Results for crystals of 5 elements: mean nearest-neighbour distance and density of states at the Fermi level

The following 12 crystals of 5 elements were calculated with PBE in the unnamed code. The table gives their mean nearest-neighbour distance and density of states at the Fermi level. Unlike the other columns, the mean atomic mass follows from the formula alone.

```
crystal	structure	mean atomic mass (u)	mean nearest-neighbour distance (Å)	DOS at the Fermi level (states/eV per atom)
TaW2MoCN3	P3m1	87.3	2.176	0.31
Ti2TaMoCN3	P3m1	53.3	2.185	0.56
CdHgSn2PbS5	I4mm	91.8	2.729	0.18
Mn3Co3SbAsP	P-6	63.3	2.341	0.56
NaGaInCuO4	P3m1	41.9	2.018	0.16
TaCr2MoCN3	P3m1	54.4	2.084	0.38
TaV2MoCN3	P3m1	54.1	2.119	0.28
MgCdSn2PbS5	I4mm	74.2	2.683	0.01
ZnCdSn2PbS5	I4mm	78.3	2.590	0.02
GaInCuAgO4	P3m1	52.5	2.012	0.05
TaV2WCN3	P3m1	65.1	2.123	0.23
TaV2RuCN3	P3m1	54.7	2.104	0.60
```

In this set, the mean nearest-neighbour distance does not follow the density of states at the Fermi level in any clear way. Averaged over the 3 crystals that contain cadmium, the density of states at the Fermi level is 0.07 states/eV per atom. For the rest of the table the mean is 0.35 states/eV per atom.